# Table: mean nearest-neighbour distance and surface energy, films with (11-20) faces

For each of 8 films with (11-20) faces, the mean nearest-neighbour distance and surface energy were calculated with PET-OMAD-S, using UPET 0.3.1, and are entered in the table.

```
crystal,crystal structure,film,mean nearest-neighbour distance (Å),surface energy (J/m²)
LiTaO3(11-20),R3c,5.2 Å,1.8646,1.14
ZnHgO2(11-20),P3m1,6.8 Å,1.9361,0.41
AlInP2(11-20),R3m,4.0 Å,2.3543,0.69
PdTeSe(11-20),P3m1,3.9 Å,2.5190,0.57
In3SbAs2(11-20),P3m1,4.4 Å,2.6363,0.41
Al2Ga2InSb5(11-20),R3m,8.8 Å,2.6644,0.51
HgCdTe2(11-20),P3m1,4.5 Å,2.7410,0.17
SrPbCl4(11-20),R-3m,7.5 Å,2.9138,0.27
```

SrPbCl4(11-20) has the largest mean nearest-neighbour distance, at 2.9138 Å. LiTaO3(11-20) has the smallest, at 1.8646 Å. The surface energy broadly runs against the mean nearest-neighbour distance: a larger mean nearest-neighbour distance usually comes with a lower surface energy. The trend fails for PdTeSe(11-20) and ZnHgO2(11-20). Although the mean nearest-neighbour distance of PdTeSe(11-20) is larger (2.5190 Å, against 1.9361 Å), its surface energy is higher, at 0.57 J/m² against 0.41 J/m².